### Mean nearest-neighbour distance and surface energy for a set of films that contain titanium

The following values of mean nearest-neighbour distance and surface energy were computed for 12 films that contain titanium. All calculations were performed with PET-OMat-S in UPET.

```
crystal        crystal structure    film  mean nearest-neighbour distance (Å)  surface energy (J/m²)
TiAl4W(010)                 Amm2   5.8 Å                                 2.71                    1.7
TiRu(110)              CsCl type   6.5 Å                                 2.62                    2.5
ZrTi2N3(010)                Immm   6.5 Å                                 2.13                    1.1
TiCrC2(10-10)               R-3m   5.1 Å                                 1.91                    2.7
TiMo(010)                   Cmmm   6.9 Å                                 2.67                    2.0
TiGa3(100)                I4/mmm   3.7 Å                                 2.64                    1.3
Ti5MoN6(100)                C2/m   4.5 Å                                 2.07                    2.5
TiVO4(100)                 I-4m2   3.8 Å                                 1.83                    0.4
TiNb2C3(010)                Immm   8.9 Å                                 2.15                    1.3
Ti2Ag(001)                I4/mmm  18.1 Å                                 2.84                    2.5
HfTiSi4(001)                P2/c   6.0 Å                                 2.51                    1.6
ZrTi3N4(010)                C2/m   7.6 Å                                 2.04                    2.5
```

When the mean nearest-neighbour distance is compared with the surface energy, no consistent pattern is found for these crystals. At one end of the range lies TiCrC2(10-10), whose surface energy of 2.7 J/m² is the highest in the table. At the other end lies TiVO4(100), with 0.4 J/m². A similar mean nearest-neighbour distance does not guarantee a similar surface energy. For TiRu(110) and TiGa3(100), the mean nearest-neighbour distance is 2.62 Å and 2.64 Å, but the surface energy is 2.5 J/m² and 1.3 J/m².